### Results for the Grüneisen parameter and heat capacity at 300 K of crystals of three elements

For 10 crystals of three elements, the Grüneisen parameter and heat capacity at 300 K were computed at the PBEsol level with VASP 6.6.1. The values are given in the table. The mean atomic mass in the table was obtained directly from the formula and not from the calculations.

```
crystal      structure  Grüneisen parameter at 300 K  mean atomic mass (u)  isobaric heat capacity at 300 K (J/(K·mol of atoms))
GeSnPb2          P-4m2                          0.40                151.44                                                    24
MgHg2Te3         I-4m2                          0.46                134.71                                                    24
Pd6SnPb          Fm-3m                          2.54                120.55                                                    25
Y3ScSb4          Pm-3m                          1.48                 99.84                                                    24
Cs3Br2Cl         P-3m1                          2.30                 99.00                                                    27
InNiSb    half-Heusler                          2.04                 98.42                                                    25
InBSb2           P-4m2                          0.67                 92.29                                                    23
Mg2TeS           I-42d                          0.39                 52.07                                                    23
TaAl2B6           R-3m                          1.76                 33.31                                                    16
Ti2AlB6           R-3m                          1.41                 20.84                                                    15
```

Among these crystals, the heat capacity at 300 K was highest for Cs3Br2Cl, with 27 J/(K·mol of atoms), and lowest for Ti2AlB6, with 15 J/(K·mol of atoms). Crystals with a higher mean atomic mass mostly showed a higher heat capacity at 300 K as well. The tendency did not hold for GeSnPb2 compared with Cs3Br2Cl: with a higher mean atomic mass (151.44 u against 99.00 u), GeSnPb2 had a lower heat capacity at 300 K, 24 J/(K·mol of atoms) against 27 J/(K·mol of atoms). The mean heat capacity at 300 K was 18 J/(K·mol of atoms) among the 3 crystals that contain boron and 25 J/(K·mol of atoms) among the others.